Data set of crystals that contain gallium: minimum direct gap and formation energy

For 9 crystals that contain gallium we calculated the minimum direct gap and formation energy with PBE, using GPAW, and collected the results in the table below.

| crystal | structure | minimum direct gap (eV) | formation energy (eV/atom) |
|---|---|---|---|
| AlGa3S6 | Cm | 1.208 | -0.698 |
| GaAlAs2 | Pmn2_1 | 0.900 | -0.412 |
| Ga6Se7 | P2_1/m | 0.782 | -0.447 |
| GaHgSe2 | I-42m | 0.683 | -0.258 |
| AlGa2As2P | I-4m2 | 1.045 | -0.406 |
| AlGaCdTe4 | I-4 | 1.469 | -0.427 |
| Al2GaAs3 | Imm2 | 1.191 | -0.436 |
| KGaF4 | I4/mcm | 4.470 | -2.564 |
| ScGaO3 | R3c | 3.544 | -2.635 |

As a rule, the formation energy is lower where the minimum direct gap is larger. This is a tendency, not a strict law. AlGa2As2P and Ga6Se7 are an example where the tendency fails: the minimum direct gap of AlGa2As2P is larger (1.045 eV against 0.782 eV), and still its formation energy, -0.406 eV/atom, is higher than the -0.447 eV/atom found for Ga6Se7. Of the crystals in the table, 5 contain aluminium. Their formation energy averages -0.476 eV/atom, while the other crystals average -1.476 eV/atom. The highest formation energy here is that of GaHgSe2, -0.258 eV/atom, and the lowest is that of ScGaO3, -2.635 eV/atom.